Calculated values only: density of states near the Fermi level, band gap and mean nearest-neighbour distance of 12 films that contain scandium, obtained with Quantum ESPRESSO at the PBEsol level.

| crystal | crystal structure | film | DOS within 0.2 eV of the Fermi level (states/eV per atom) | band gap (eV) | mean nearest-neighbour distance (Å) |
|---|---|---|---|---|---|
| ScZr2(111) | – | 8 Å, Zr at the surface | 2.284 | 0.00 | 3.10 |
| Sc4CdPb(11-20) | P-6m2 | 5.0 Å | 1.886 | 0.00 | 3.00 |
| LiSc(0001) | – | 10 Å, Sc at the surface | 1.376 | 0.00 | 3.05 |
| ScCd(110) | CsCl type | 7.4 Å | 1.277 | 0.00 | 3.00 |
| Sc3HfIn2(10-10) | – | 9 Å, Hf at the surface | 1.213 | 0.00 | 2.91 |
| ScAg(110) | CsCl type | 14.4 Å | 1.010 | 0.00 | 2.85 |
| Sc2In(10-10) | P6_3/mmc | 8.6 Å | 0.992 | 0.00 | 2.92 |
| ScIr3(111) | Cu3Au type | 6.7 Å | 0.976 | 0.00 | 2.69 |
| ScVSi2(010) | Pmc2_1 | 10.1 Å | 0.817 | 0.00 | 2.47 |
| SrScSi2Sn2(010) | Amm2 | 4.2 Å | 0.584 | 0.00 | 2.81 |
| Sc2S2O(0001) | – | 7 Å, S at the surface | 0.214 | 0.00 | 2.32 |
| YSc5N6(010) | Cmmm | 13.6 Å | 0.021 | 0.00 | 2.21 |

Between YSc5N6(010) (2.21 Å) and ScZr2(111) (3.10 Å) lies the whole spread of mean nearest-neighbour distance in this table. A larger mean nearest-neighbour distance tends to come with a higher density of states near the Fermi level in this set. LiSc(0001) and Sc4CdPb(11-20) go against this: LiSc(0001) has the larger mean nearest-neighbour distance (3.05 Å against 3.00 Å), yet its density of states near the Fermi level is lower, 1.376 states/eV per atom against 1.886 states/eV per atom.